Calculated Poisson's ratios of crystals that contain rhodium

The following values of Poisson's ratios for 11 crystals that contain rhodium are calculated, not measured. The calculations used PET-OMAD-S as implemented in UPET 0.3.1. The mean atomic mass given for each crystal follows from its formula alone.

| crystal | structure | mean atomic mass (u) | Poisson's ratio |
|---|---|---|---|
| RhRu | P4/mmm | 102.0 | 0.226 |
| TiRh3 | Cu3Au type | 89.1 | 0.264 |
| ZrRh3 | Cu3Au type | 100.0 | 0.290 |
| HfRh3 | Cu3Au type | 121.8 | 0.290 |
| VRh12Sb3 | Im-3m | 103.2 | 0.294 |
| Sc3Rh2Ru | P-3m1 | 73.6 | 0.301 |
| NbRhGe | half-Heusler | 89.5 | 0.319 |
| YRh | CsCl type | 95.9 | 0.370 |
| ScRh6Te2C2 | Pm | 85.6 | 0.399 |
| CuRhO2 | R-3m | 49.6 | 0.406 |
| Al4CuRh | I422 | 45.7 | 0.431 |

The highest Poisson's ratio here belongs to Al4CuRh (0.431), and the lowest to RhRu (0.226). Where the mean atomic mass is higher, the Poisson's ratio is usually lower, although the relation is not strict. VRh12Sb3 does not follow this pattern: its mean atomic mass is higher than that of TiRh3 (103.2 u against 89.1 u), yet its Poisson's ratio is higher (0.294 against 0.264).